Below are calculated minimum direct gap, ionisation energy and electron affinity for 9 films with (100) faces. Method: HSE06@PBE, program: GPAW. The crystal structures were relaxed with PBEsol beforehand.

| crystal | crystal structure | film | minimum direct gap (eV) | ionisation energy (eV) | electron affinity (eV) |
|---|---|---|---|---|---|
| Na5Br2Cl3(100) | C2/m | 4.5 Å | 5.8 | 7.415 | 1.7 |
| MgGeO3(100) | Pnma | 10.3 Å | 3.8 | 7.726 | 4.0 |
| ZnSiN2(100) | Pna2_1 | 10.5 Å | 3.5 | 6.562 | 3.1 |
| Al2Ga2P2NCl3(100) | – | 10 Å, N at the surface | 3.0 | 7.027 | 4.0 |
| CdHgS2(100) | Pmn2_1 | 4.2 Å | 2.8 | 6.516 | 3.7 |
| MgCd2Se3(100) | I-4m2 | 10.7 Å | 2.5 | 6.399 | 3.9 |
| Ga2InP3(100) | Imm2 | 7.9 Å | 2.1 | 5.736 | 3.8 |
| LiBiTeSe(100) | Pmn2_1 | 4.4 Å | 1.8 | 5.189 | 3.4 |
| Pb5TeSe4(100) | C2/m | 12.6 Å | 1.1 | 4.894 | 3.8 |

Minimum direct gap and electron affinity show no clear connection in this set of crystals.